# Calculated band gap, effective hole mass and effective electron mass of crystals that contain oxygen

The band gap, effective hole mass and effective electron mass of 8 crystals that contain oxygen were calculated with PBE. The program was CP2K 2026.2. The results are in the table. The atomic positions and cells had already been relaxed with PBEsol. The mean atomic mass needs no calculation of the crystal. The formula is enough. Keep in mind that PBE usually gives band gaps smaller than the measured values.

```
crystal             band gap (eV)  hole mass (mₑ)  electron mass (mₑ)  mean atomic mass (u)
CdGeH2O4 (Pm)                 1.3            1.50                 0.3                    31
Ti2SiPbO8 (P3m1)              1.9            3.43                 0.8                    38
TiGe2SnO6 (P4/mmm)            1.6            1.41                 0.3                    41
ScInO3 (R32)                  2.9            1.39                 0.4                    42
HfSiGeSnO8 (Imm2)             1.9            1.60                 0.3                    44
Zr2HfTiO8 (I-42m)             3.4            1.58                 3.0                    45
Ca4As2O (I4/mmm)              1.2            0.33                 0.2                    47
HfO2 (P4_2/mnm)               4.0            1.90                 0.8                    70
```

Of all the crystals, HfO2 has the largest band gap. It is 4.0 eV. At the other end stands Ca4As2O, with 1.2 eV. As a rule, the effective electron mass is larger in the crystals whose band gap is larger. The rule is not strict. The trend fails for ScInO3 and Ti2SiPbO8. Their band gap values are 2.9 eV and 1.9 eV. Their effective electron mass values are 0.4 mₑ and 0.8 mₑ. The effective electron mass of ScInO3 is smaller, although its band gap is larger.